Change in volume per atom and distance to the site's neighbours in a set of point defects in crystals that contain sulfur

The table below lists the change in volume per atom and distance to the site's neighbours of 11 point defects in crystals that contain sulfur, and every value in it was calculated with rVV10 in VASP.

```
crystal     crystal structure                      defect  change in volume (%)  mean distance to neighbours (Å)
Pt3SnSe4S4               P2/m                    12.5% Cl                   1.4                           2.6587
Bi2S2O                 P4/nmm                       25% P                   1.7                           2.6445
GaTlSeS                 P-6m2  Pb-doped, cell of 32 atoms                   2.6                           3.0195
Sn4Se3S5                  R3m                    12.5% Sb                   0.0                           2.7306
SnS2                   P6_3mc                    12.5% Se                  -0.9                           2.6052
MoSnS4                  P-6m2                    6.25% Cl                   1.7                           2.8434
GaS                      R-3m                    12.5% Al                  -0.1                           2.3639
TaS2                      R3m  Sb-doped, cell of 24 atoms                   1.8                           2.9081
WMoTe2S2                P-6m2   P-doped, cell of 24 atoms                  -0.7                           2.4877
Zn2In2S5                  R3m  Cd-doped, cell of 36 atoms                   1.3                           2.5452
NbVS4                   P-6m2   W-doped, cell of 24 atoms                  -1.0                           2.4465
```

The distance to the site's neighbours and the change in volume per atom generally go up together here: where the distance to the site's neighbours is larger, the change in volume per atom is usually larger too. We should not expect the rule to hold for every pair. For Sn4Se3S5 with 12.5% Sb and Bi2S2O with 25% P, the distance to the site's neighbours values are 2.7306 Å and 2.6445 Å, so Sn4Se3S5 with 12.5% Sb has the larger one, but the change in volume per atom values are 0.0 % and 1.7 %, and the change in volume per atom of Sn4Se3S5 with 12.5% Sb is smaller. Of all the crystals listed, Pb-doped GaTlSeS has the largest change in volume per atom (2.6 %) and W-doped NbVS4 the smallest (-1.0 %).